Values of electron affinity and minimum direct gap in films that contain oxygen

Below you will find 12 films that contain oxygen, each with its electron affinity and minimum direct gap as calculated in CP2K with LDA. The crystal structures themselves had been relaxed beforehand with a different method, r2SCAN.

```
crystal           crystal structure    film  electron affinity (eV)  minimum direct gap (eV)
In2O3(010)                     Pbcn   8.3 Å                    6.39                    0.332
La2ZnNiO6(11-20)                R-3   8.2 Å                    5.91                    0.436
V2O5(010)                      Pmmn  11.6 Å                    5.82                    1.554
NaIO4(001)                   I4_1/a   5.7 Å                    5.61                    2.717
ZnSnO3(0001)                    R-3   9.4 Å                    5.28                    1.998
AlInO3(11-20)                   R3m   6.5 Å                    5.24                    1.548
GaAgO2(11-20)                  R-3m   7.5 Å                    4.99                    0.643
CaTiO3(001)                    Pnma   8.0 Å                    4.31                    2.109
ScInO3(0001)                    R-3   9.6 Å                    3.89                    2.819
Al2O3(11-20)                    R3m   4.5 Å                    3.73                    3.044
MgTiO3(0001)                    R-3   4.6 Å                    1.80                    3.359
LaCO(010)                      C2/m   4.0 Å                    1.67                    3.646
```

The electron affinity and the minimum direct gap mostly move in opposite directions here, with a larger electron affinity usually meaning a smaller minimum direct gap. The tendency does not hold for NaIO4(001) and GaAgO2(11-20). Although NaIO4(001) has a larger electron affinity (5.61 eV against 4.99 eV), its minimum direct gap (2.717 eV) is larger than that of GaAgO2(11-20) (0.643 eV). LaCO(010) has the largest minimum direct gap in the table, at 3.646 eV. The smallest minimum direct gap belongs to In2O3(010), at 0.332 eV.